## Calculated effective electron mass, effective hole mass and band gap of crystals that contain aluminium

For 11 crystals that contain aluminium, the effective electron mass, effective hole mass and band gap were calculated with PBEsol using VASP, and the values are given below.

```
crystal     structure  electron mass (mₑ)  hole mass (mₑ)  band gap (eV)
Sc5Al2N7        I-4m2               1.011           5.657          1.830
Sc6AlGaN8        P3m1               0.517           0.359          0.801
Al5B2N7           R3m               0.388           0.819          2.898
Sc4Al3N7           Cm               0.342           0.419          0.605
Al4As3P         P-43m               0.305           0.257          1.225
Al4Sb3P         P-43m               0.204           0.197          0.793
Al2Ga5InN8      I-4m2               0.184           0.437          1.724
Al2Ga4As5P       P3m1               0.122           0.161          0.745
Y2AlGaAs4          Cm               0.086           1.286          0.405
AlIn7AsP7          Pm               0.055           0.140          0.581
AlGa5As6           R3               0.048           0.111          0.573
```

The band gap ranges from 0.405 eV for Y2AlGaAs4 to 2.898 eV for Al5B2N7. Crystals with a larger effective electron mass tend to have a larger band gap as well.

Against the trend, a larger effective electron mass is found for Sc4Al3N7 than for Al2Ga5InN8 (0.342 mₑ and 0.184 mₑ), whereas the band gap of Sc4Al3N7 is smaller: 0.605 eV, compared with 1.724 eV. The 5 crystals that contain nitrogen have a mean band gap of 1.572 eV. For the others, the mean is 0.720 eV. No conclusion can be drawn from such calculations as to whether each of these crystals can be made, and some have been described only on paper.